For 8 point defects in crystals that contain selenium, maximum atomic spin moment and gap between filled and empty levels were calculated with rVV10, using the unnamed code.

| crystal | crystal structure | defect | max. spin moment of an atom (μB) | gap between filled and empty levels (eV) |
|---|---|---|---|---|
| WSe2 | P6_3/mmc | Lu-doped, cell of 24 atoms | 0.2 | 0.000 |
| SiSe2 | Ibam | Sb-doped, cell of 48 atoms | 0.2 | 0.154 |
| GeSe | Pnma | Rh-doped, cell of 32 atoms | 0.4 | 0.167 |
| WMo3Te7Se | P3m1 | Te vacancy (site 1 of 7), cell of 35 atoms | 0.5 | 0.232 |
| WMoSe4 | Pmma | Mo-on-Se antisite (next to 2 Mo and 1 W), cell of 24 atoms | 1.4 | 0.000 |
| Mo4Se7S | P3m1 | Mo interstitial, cell of 37 atoms | 2.2 | 0.000 |
| InSe | P-6m2 | Re-doped, cell of 32 atoms | 2.2 | 0.099 |
| MnBi2Te2Se2 | Cm | Se vacancy (next to 3 Bi), cell of 27 atoms | 4.2 | 0.185 |

Here the maximum atomic spin moment says little about the gap between filled and empty levels.